# Computed maximum zone-centre phonon frequency without LO shift, formation energy, shear modulus and mean nearest-neighbour distance for selected crystals that contain scandium

The table below listed the maximum zone-centre phonon frequency without LO shift, formation energy, shear modulus and mean nearest-neighbour distance of 11 crystals that contain scandium, all calculated with PET-OMAD-S in UPET.

```
crystal	structure	max. phonon at Γ, no LO shift (cm⁻¹)	formation energy (eV/atom)	shear modulus (GPa)	mean nearest-neighbour distance (Å)
Sc6AlN7	R-3m	673.37	-1.9700	155	2.20
LuScN2	C2/m	606.90	-1.8418	151	2.26
Sc7InN8	Cmmm	629.74	-1.8040	143	2.21
Sc8AlInN10	R-3m	658.60	-1.7684	137	2.21
YSc2InN4	I-4m2	513.72	-1.4138	118	2.23
YSc2Ga3N6	C2/m	628.92	-0.9535	113	2.10
Sc5PN4	C2/m	570.67	-1.8454	110	2.21
Sc2AlIn3N6	C2/m	591.07	-0.7590	106	2.17
Sc6AlB2Sb	P4/mmm	542.82	-0.5203	67	2.48
ScAl2B5As8	Cm	614.66	0.0486	43	2.17
Sc2Ir	I4/mcm	237.42	-0.7736	35	2.75
```

Reading down the column, we found the highest shear modulus for Sc6AlN7 (155 GPa) and the lowest shear modulus for Sc2Ir (35 GPa). As a rule, though not without exceptions, the crystals with the higher formation energy were those with the lower shear modulus.

Comparing Sc8AlInN10 with Sc5PN4 gave a counterexample. The formation energy of Sc8AlInN10, -1.7684 eV/atom, was higher than that of Sc5PN4, -1.8454 eV/atom, whereas its shear modulus, 137 GPa, was higher than the 110 GPa found for Sc5PN4. With a formation energy of -0.7590 eV/atom, Sc2AlIn3N6 was close to Sc2Ir at -0.7736 eV/atom. Their shear moduli, however, were clearly apart, at 106 GPa and 35 GPa.